Films that contain sulfur compared by band gap and electron affinity

The table lists the band gap and electron affinity of 13 films that contain sulfur, calculated with PBEsol in the unnamed code.

| crystal | crystal structure | film | band gap (eV) | electron affinity (eV) |
|---|---|---|---|---|
| AlAgHg2S4(100) | I-42m | 14.4 Å | 1.058 | 5.2 |
| PbS(001) | rock salt | 5.9 Å | 1.533 | 2.9 |
| SrSnS2(010) | P2_1/c | 11.7 Å | 1.382 | 2.4 |
| SrSnS3(010) | Pnma | 3.9 Å | 2.558 | 4.0 |
| Mg5Zn10Te9S6(100) | – | 11 Å, S at the surface | 1.339 | 4.1 |
| Ra4Ba6Sr5S15(100) | – | 11 Å, Ra at the surface | 1.724 | 1.9 |
| MgZn4S5(100) | Imm2 | 5.7 Å | 2.509 | 3.5 |
| CaSO4(001) | Cmcm | 10.5 Å | 5.565 | 1.6 |
| CdS(10-10) | wurtzite | 14.3 Å | 1.340 | 4.6 |
| Zr2Ge4SO11(10-11) | – | 12 Å, S at the surface | 2.480 | 3.9 |
| InCdSbS(11-20) | R3m | 11.0 Å | 0.831 | 4.1 |
| Si5S2O8(10-10) | – | 7 Å, S at the surface | 1.375 | 5.2 |
| Cd5TeSeS3(11-20) | R3m | 8.5 Å | 1.404 | 4.3 |

Of all crystals in the table, CaSO4(001) has the largest band gap, at 5.565 eV. InCdSbS(11-20) has the smallest, at 0.831 eV. The band gap and the electron affinity tend to change in opposite directions: crystals with a larger band gap mostly have a smaller electron affinity. One exception is SrSnS3(010). Its band gap is larger than that of SrSnS2(010) (2.558 eV against 1.382 eV), but its electron affinity, 4.0 eV, is larger than that of SrSnS2(010), 2.4 eV.